Crystals that contain selenium compared by band gap and minimum optical phonon frequency

Here are 13 crystals that contain selenium. Their band gap and minimum optical phonon frequency were calculated with r2SCAN in the unnamed code.

```
crystal,band gap (eV),min. optical phonon at Γ (cm⁻¹)
CaMgGeSe3 (P-6),0.000,-147
KLaHf2Se6 (P4/mmm),0.455,-81
Sn2Pb3Se5 (R-3m),0.165,-36
Cd3TeSeS (P3m1),0.337,20
Cd5Te2SeS2 (R3m),0.449,21
Zn3Cd2SeS4 (R3m),1.692,33
MgZn3Se4 (P3m1),2.051,41
GaAgSiSe4 (I-4),2.126,47
Be3CdSeS3 (R3m),1.374,48
MgZnSe2 (Pmc2_1),2.505,52
Na3PSe2S2 (Fmm2),2.004,71
Al4SeS3 (Pm),2.034,73
Sr2Li2SeSF2 (P4mm),3.890,89
```

Sr2Li2SeSF2 tops the table in band gap with 3.890 eV, while CaMgGeSe3 sits at the bottom with 0.000 eV. A larger band gap usually goes with a higher minimum optical phonon frequency.

One exception is GaAgSiSe4. Its band gap is larger than that of Na3PSe2S2 (2.126 eV vs 2.004 eV), but its minimum optical phonon frequency is lower (47 cm⁻¹ vs 71 cm⁻¹). KLaHf2Se6 and Cd5Te2SeS2 have nearly the same band gap (0.455 eV, 0.449 eV) but clearly different minimum optical phonon frequency: -81 cm⁻¹ vs 21 cm⁻¹.

Any negative phonon frequency in the table is really an imaginary frequency, so this form of the structure is not stable.